For 10 films with (110) faces that contain nitrogen, we calculated the electron affinity, ionisation energy and minimum direct gap with PBE0@PBE, using GPAW. The results are given below. The crystal structures had been relaxed with PBE before these calculations.

\begin{tabular}{lrrrrr}
\hline
crystal & crystal structure & film & electron affinity (eV) & ionisation energy (eV) & minimum direct gap (eV) \\
\hline
GaInN2(110) & I-42d & 6.8 Å & 4.329 & 6.59 & 2.43 \\
InAlN2(110) & I-42d & 8.4 Å & 3.850 & 6.43 & 2.69 \\
GaN(110) & zinc blende & 11.3 Å & 3.709 & 6.97 & 3.29 \\
BN(110) & zinc blende & 5.1 Å & 3.017 & 7.80 & 5.64 \\
Al3PN2(110) & Cmc2\_1 & 15.1 Å & 2.652 & 6.63 & 4.30 \\
AlN(110) & zinc blende & 7.8 Å & 2.551 & 6.79 & 4.63 \\
LiAgSi4N6(110) & – & 9 Å, Ag at the surface & 2.078 & 6.08 & 4.94 \\
LaNO4(110) & I4\_1/amd & 10.0 Å & 1.796 & 7.86 & 6.06 \\
Ca3BN3(110) & P4/mmm & 12.6 Å & 1.475 & 3.88 & 2.42 \\
LiSi2N3(110) & – & 9 Å, Li at the surface & 1.137 & 6.81 & 5.92 \\
\hline
\end{tabular}

- Where the minimum direct gap is larger, the ionisation energy is usually higher too.
- Compared with GaN(110), LiAgSi4N6(110) has a larger minimum direct gap (4.94 eV against 3.29 eV) but a lower ionisation energy (6.08 eV against 6.97 eV), contrary to the trend.
- GaInN2(110) and Ca3BN3(110) have nearly the same minimum direct gap (2.43 eV and 2.42 eV) but clearly different values of the ionisation energy (6.59 eV and 3.88 eV).
- The largest minimum direct gap in the set belongs to LaNO4(110), at 6.06 eV, while Ca3BN3(110) has the smallest minimum direct gap, at 2.42 eV.